### Calculated mean nearest-neighbour distance and minimum direct gap of single layers that contain nitrogen

This table contains 8 single layers that contain nitrogen. Their mean nearest-neighbour distance and minimum direct gap were computed with PBE in VASP.

```json
[
  {"crystal": "HfIN", "mean nearest-neighbour distance (Å)": 2.450, "minimum direct gap (eV)": 2.2},
  {"crystal": "Ge2IN", "mean nearest-neighbour distance (Å)": 2.191, "minimum direct gap (eV)": 1.0},
  {"crystal": "GeBrN", "mean nearest-neighbour distance (Å)": 2.183, "minimum direct gap (eV)": 1.5},
  {"crystal": "Zn2IN", "mean nearest-neighbour distance (Å)": 2.165, "minimum direct gap (eV)": 0.7},
  {"crystal": "Ga2NCl", "mean nearest-neighbour distance (Å)": 2.004, "minimum direct gap (eV)": 2.1},
  {"crystal": "Al2NCl", "mean nearest-neighbour distance (Å)": 1.948, "minimum direct gap (eV)": 2.6},
  {"crystal": "GaN", "mean nearest-neighbour distance (Å)": 1.854, "minimum direct gap (eV)": 2.5},
  {"crystal": "AlN", "mean nearest-neighbour distance (Å)": 1.805, "minimum direct gap (eV)": 3.6}
]
```

Among the crystals listed, AlN has the largest minimum direct gap, at 3.6 eV, and Zn2IN the smallest, at 0.7 eV. A general tendency is observed for the mean nearest-neighbour distance to fall as the minimum direct gap rises. The tendency is not followed by HfIN and Zn2IN. Although the minimum direct gap of HfIN is larger (2.2 eV against 0.7 eV), its mean nearest-neighbour distance is larger than that of Zn2IN (2.450 Å against 2.165 Å). Crystals that contain iodine, 3 in number, average 1.3 eV in minimum direct gap, while the remaining crystals average 2.5 eV.